### Calculated Fermi velocity, density of states near the Fermi level and net spin moment per atom for crystals of three elements

This table covers 6 crystals of three elements. Listed are Fermi velocity, density of states near the Fermi level and net spin moment per atom, calculated at the PBE level with VASP 6.6.1.

| crystal | mean Fermi velocity (×10⁵ m/s) | DOS within 0.2 eV of the Fermi level (states/eV per atom) | net moment per atom (μB) |
|---|---|---|---|
| VMnBi2 (P-3m1) | 2.8 | 0.929 | 1.36 |
| Mn2AsP (P-6m2) | 3.1 | 0.676 | 1.23 |
| Co2AgRh (P3m1) | 3.7 | 0.798 | 0.98 |
| Ni2PdPt (P2/m) | 2.5 | 1.558 | 0.53 |
| ScTaCo2 (P4/mmm) | 2.5 | 0.878 | 0.46 |
| FeCuRe2 (Pmm2) | 3.7 | 0.760 | 0.37 |

Of all entries, Ni2PdPt shows the highest density of states near the Fermi level and Mn2AsP the lowest: 1.558 states/eV per atom against 0.676 states/eV per atom. Fermi velocity generally runs against density of states near the Fermi level: crystals whose density of states near the Fermi level is higher mostly have a lower Fermi velocity. Co2AgRh and Mn2AsP run against this tendency. Co2AgRh has the higher density of states near the Fermi level, 0.798 states/eV per atom against 0.676 states/eV per atom, yet its Fermi velocity is higher: 3.7 ×10⁵ m/s against 3.1 ×10⁵ m/s.